We calculated density of states near the Fermi level and work function for 11 films that contain titanium with PBEsol in GPAW 26.7.0, and the results are collected in the table below.

```
crystal           crystal structure                     film  DOS within 0.2 eV of the Fermi level (states/eV per atom)  work function (eV)
HfTiNi2Si4(100)                   –   8 Å, Hf at the surface                                                       0.38                 4.1
Ti2WO5(001)                       –   10 Å, W at the surface                                                       0.49                 4.5
TiNiSi2(001)                   Pmmn                    4.8 Å                                                       0.58                 4.0
Ti2Mo2CN3(100)                 Imm2                    4.3 Å                                                       0.65                 3.9
TiVS2(010)                        –  12 Å, Ti at the surface                                                       0.66                 3.0
TiAl5AgW2(010)                 Fmm2                   13.5 Å                                                       0.71                 4.5
TiNiSiGe(100)                Pmn2_1                    5.8 Å                                                       0.78                 4.5
TiAlCoNi(110)                  P4mm                    4.1 Å                                                       0.79                 4.6
TiFeSb(110)                       –   8 Å, Ti at the surface                                                       0.82                 4.2
Ti3Co2NiSi3(110)               Amm2                    5.2 Å                                                       0.96                 4.1
Ti2Ni(111)                        –  10 Å, Ti at the surface                                                       1.72                 3.0
```

Of all the crystals listed, Ti2Ni(111) has the highest density of states near the Fermi level (1.72 states/eV per atom) and HfTiNi2Si4(100) the lowest (0.38 states/eV per atom). There is no obvious pattern connecting work function with density of states near the Fermi level in the table.